Densities of states near the Fermi level for a set of crystals of two elements

Here we give the densities of states near the Fermi level of 12 crystals of two elements. The values come from r2SCAN calculations in GPAW. The atomic positions and cells had been relaxed with PBE before these runs. Unlike the other columns, the mean atomic mass follows directly from the formula.

| crystal | mean atomic mass (u) | DOS within 0.2 eV of the Fermi level (states/eV per atom) |
|---|---|---|
| VAu4 (I4/m) | 168 | 0.596 |
| GaAu (Pnma) | 133 | 0.240 |
| Pt2Ge3 (P-3m1) | 122 | 0.450 |
| NbAg3 (Cu3Au type) | 104 | 2.085 |
| ZnAg (R-3m) | 87 | 0.277 |
| Zr3C (P6_322) | 71 | 0.837 |
| CoGe (C2/m) | 66 | 0.522 |
| TiGe2 (Fddd) | 64 | 0.340 |
| Ni2Ge (P6_3/mmc) | 63 | 0.601 |
| MoP2 (Cmc2_1) | 53 | 0.160 |
| Sc2Al (P6_3/mmc) | 39 | 1.124 |
| Al3Ga (P2_1/m) | 38 | 0.367 |

Knowing the mean atomic mass of a crystal here does not tell us much about its density of states near the Fermi level. The density of states near the Fermi level ranges from 0.160 states/eV per atom for MoP2 to 2.085 states/eV per atom for NbAg3.